### Maximum shift of a host atom and defect formation energy of phosphorus interstitials

This table gives 9 phosphorus interstitials with their maximum shift of a host atom and defect formation energy, calculated in MACE 0.3.16 with MACE-MPA-0.

| crystal | crystal structure | defect | max. shift of a host atom (Å) | defect formation energy (eV) |
|---|---|---|---|---|
| NbP | WC type | P interstitial, cell of 37 atoms | 0.28 | 4.3 |
| AlGa3As2P2 | R3m | P interstitial, cell of 33 atoms | 0.64 | 2.7 |
| GaP | zinc blende | P interstitial, cell of 33 atoms | 1.00 | 4.1 |
| Ga4As3P | Amm2 | P interstitial, cell of 33 atoms | 1.07 | 2.4 |
| Al2AsP | R3m | P interstitial, −1% biaxial strain in the (0001) plane, cell of 29 atoms | 1.08 | 2.8 |
| GaIn2B3P3N3 | P31m | P interstitial, cell of 37 atoms | 1.17 | 2.0 |
| Al2Ga2As3P | P3m1 | P interstitial, cell of 33 atoms | 1.17 | 2.2 |
| AlP | NiAs type | P interstitial, cell of 49 atoms | 1.42 | 2.2 |
| Al2PN | R3m | P interstitial, cell of 29 atoms | 1.73 | 1.5 |

Crystals with a larger maximum shift of a host atom mostly have a lower defect formation energy, with some exceptions. The P interstitial in AlP and the P interstitial in GaIn2B3P3N3 go against this: the P interstitial in AlP has the larger maximum shift of a host atom (1.42 Å against 1.17 Å) but the higher defect formation energy (2.2 eV against 2.0 eV). The P interstitial in Al2PN has the largest maximum shift of a host atom at 1.73 Å. The P interstitial in NbP has the smallest maximum shift of a host atom at 0.28 Å. All defects are neutral, with energies referred to atoms exchanged with the pure elements.